The table below holds 7 crystals of three elements. Its columns give the Drude plasma energy, Fermi velocity and Debye temperature. The values come from calculations with PBE in VASP.

```
crystal,Drude plasma energy (eV),mean Fermi velocity (×10⁵ m/s),elastic Debye temperature (K)
Al2CuAg (Imm2),6.62,9.076,322.9
MgPtSb (half-Heusler),5.93,7.688,237.7
ScInCu2 (Heusler),4.83,6.076,325.6
ZrWN (P3m1),4.87,6.069,440.7
AlCo2Mo (P4/mmm),4.54,3.741,571.5
TaMoSi2 (R-3m),5.03,3.656,290.2
TiVC (R3m),4.12,2.662,432.9
```

Crystals with a higher Debye temperature mostly have a lower Drude plasma energy. This is a tendency, not a strict rule. An exception appears with Al2CuAg and MgPtSb. Of the two, Al2CuAg has the higher Debye temperature: 322.9 K versus 237.7 K. Its Drude plasma energy, however, is higher: 6.62 eV versus 5.93 eV. The range of the Debye temperature runs from 237.7 K for MgPtSb to 571.5 K for AlCo2Mo.